## A table of formation energy, mean nearest-neighbour distance, lattice parameter c and minimum direct gap for crystals of space group R3m that contain fluorine

The table below lists the formation energy, mean nearest-neighbour distance, lattice parameter c and minimum direct gap of 8 crystals of space group R3m that contain fluorine, all calculated with PBE in VASP.

\begin{tabular}{lrrrr}
\hline
crystal & formation energy (eV/atom) & mean nearest-neighbour distance (Å) & c (Å) & minimum direct gap (eV) \\
\hline
HfPbO2F2 & -2.8168 & 2.1802 & 20.618 & 3.622 \\
Mg2AsF & -1.3482 & 2.2599 & 13.623 & 1.008 \\
LuCuPF & -1.7029 & 2.3079 & 14.027 & 0.543 \\
BaCeO2F2 & -3.4912 & 2.3558 & 20.863 & 1.868 \\
LuAgPF & -1.5469 & 2.4512 & 13.750 & 0.698 \\
LiCuBrF & -1.4141 & 2.1786 & 18.421 & 0.820 \\
CsLaNF & -1.8195 & 2.6776 & 21.510 & 1.521 \\
BaHfO2F2 & -3.4017 & 2.2129 & 20.589 & 4.606 \\
\hline
\end{tabular}

As a rule, though not in every case, the crystals with a larger lattice parameter c are those with a lower formation energy. CsLaNF and BaHfO2F2 run against this tendency. Although the lattice parameter c of CsLaNF is larger, 21.510 Å as against 20.589 Å, its formation energy (-1.8195 eV/atom) is higher than that of BaHfO2F2 (-3.4017 eV/atom). The 3 crystals that contain oxygen have a mean lattice parameter c of 20.690 Å, compared with 16.266 Å for the others. Of all the crystals listed, CsLaNF has the largest lattice parameter c (21.510 Å) and Mg2AsF the smallest (13.623 Å).